For 9 crystals of space group Cmmm, the net spin moment per atom and formation energy were calculated with PBEsol, using GPAW 26.7.0. The values are collected below.

| crystal | net moment per atom (μB) | formation energy (eV/atom) |
|---|---|---|
| La3Al2RuO9 | 0.032 | -2.94 |
| HfVS4 | 0.157 | -1.08 |
| FeCuCl4 | 0.730 | -0.68 |
| CrFeI4 | 0.000 | -0.33 |
| ZrMnGa2 | 0.615 | -0.32 |
| LaCoNi4 | 0.435 | -0.20 |
| Fe2CoRh | 2.118 | 0.01 |
| Fe9Pd2Pt | 2.056 | 0.05 |
| Mn4Zn5Ni | 1.066 | 0.06 |

The formation energy and the net spin moment per atom tend to go together. A higher formation energy usually comes with a larger net spin moment per atom. One case against the tendency: CrFeI4 has a formation energy of -0.33 eV/atom and HfVS4 one of -1.08 eV/atom, but the net spin moment per atom of CrFeI4 (0.000 μB) is smaller than that of HfVS4 (0.157 μB). The tendency also breaks for LaCoNi4 and FeCuCl4. The formation energy is higher for LaCoNi4 (-0.20 eV/atom) than for FeCuCl4 (-0.68 eV/atom), yet the net spin moment per atom is smaller for LaCoNi4 (0.435 μB) than for FeCuCl4 (0.730 μB). The highest formation energy in the set belongs to Mn4Zn5Ni at 0.06 eV/atom, the lowest to La3Al2RuO9 at -2.94 eV/atom.